Using AM05 in VASP, we obtained the density and volume per atom of 8 crystals of space group R-3m. The table shows them. Mean atomic masses are taken from the formula alone.

| crystal | mean atomic mass (u) | density (g/cm³) | volume per atom (Å³) |
|---|---|---|---|
| FeCoNi2 | 58.0 | 9.152 | 10.5 |
| NiCu | 61.1 | 9.454 | 10.7 |
| AuPd | 151.7 | 16.079 | 15.7 |
| Rh3Pb2Se2 | 125.9 | 10.828 | 19.3 |
| CdHgS2 | 94.3 | 7.731 | 20.2 |
| CdPbS2 | 95.9 | 7.008 | 22.7 |
| BaPbO2 | 94.1 | 6.351 | 24.6 |
| PbSnS2 | 97.5 | 6.539 | 24.8 |

The density largely runs against the volume per atom. Crystals with a larger volume per atom mostly show a lower density. Compare AuPd with FeCoNi2. The volume per atom of AuPd is larger, at 15.7 Å³ against 10.5 Å³. But its density is higher, at 16.079 g/cm³ against 9.152 g/cm³. AuPd has more volume per atom than FeCoNi2, yet a higher density. Its mean atomic mass of 151.7 u, against 58.0 u for FeCoNi2, accounts for this. On average, the volume per atom is 22.9 Å³ for the 4 crystals that contain lead. For the rest, it is 14.3 Å³.